# Crystals of two elements: band gaps

Using B3LYP in Quantum ESPRESSO 7.5, we calculated the band gaps of 11 crystals of two elements, and the results are listed below. The structures used here had been relaxed beforehand with a different method, PBEsol. Unlike the other columns, the mean atomic mass comes straight from the formula rather than from the calculations.

\begin{tabular}{lrrr}
\hline
crystal & structure & band gap (eV) & mean atomic mass (u) \\
\hline
CuI & zinc blende & 3.26 & 95.22 \\
CuBr & zinc blende & 2.55 & 71.72 \\
ZrO2 & fluorite & 5.30 & 41.07 \\
ZrO2 & P2\_1/c & 5.53 & 41.07 \\
CaS & rock salt & 3.84 & 36.07 \\
MgS & wurtzite & 4.99 & 28.18 \\
TiO2 & I4\_1/amd & 3.98 & 26.62 \\
TiO2 & P3\_121 & 5.35 & 26.62 \\
MgO & rock salt & 6.92 & 20.15 \\
Si3N4 & I-43d & 6.16 & 20.04 \\
BeF2 & P3\_121 & 10.90 & 15.67 \\
\hline
\end{tabular}

In most cases, the crystals with a larger band gap show a lower mean atomic mass. Counterexample: ZrO2 (P2_1/c), band gap 5.53 eV, mean atomic mass 41.07 u, against TiO2 (I4_1/amd), band gap 3.98 eV, mean atomic mass 26.62 u. The band gap is larger for ZrO2 (P2_1/c), the mean atomic mass higher. The largest band gap in the table belongs to BeF2 (10.90 eV). The smallest band gap belongs to CuBr (2.55 eV).